This page collects calculated formation energy, elastic constant C44, maximum zone-centre phonon frequency without LO shift and Young's modulus for 6 crystals that contain aluminium. The calculations used PET-OMAD-S in UPET 0.3.1.

| crystal | formation energy (eV/atom) | C44 (GPa) | max. phonon at Γ, no LO shift (cm⁻¹) | Young's modulus (GPa) |
|---|---|---|---|---|
| Al3In2As2P3 (R3m) | -0.361 | 28.6 | 435.4 | 86 |
| Al4Cu (I4/mmm) | -0.067 | 31.2 | 289.7 | 92 |
| Sc2Al2GaN5 (R3m) | -1.323 | 43.8 | 774.6 | 177 |
| AlP (zinc blende) | -0.569 | 56.2 | 431.8 | 110 |
| TaAlAgRu (F-43m) | -0.112 | 57.9 | 260.3 | 64 |
| AlPt5P (P4/mmm) | -0.639 | 70.3 | 358.1 | 210 |

The Young's modulus and the formation energy tend to move in opposite directions. Al4Cu breaks the pattern when set beside Al3In2As2P3. Its Young's modulus is higher (92 GPa against 86 GPa). Its formation energy, however, is higher (-0.067 eV/atom against -0.361 eV/atom). Of all entries, Al4Cu has the highest formation energy, -0.067 eV/atom. Sc2Al2GaN5 has the lowest one, -1.323 eV/atom.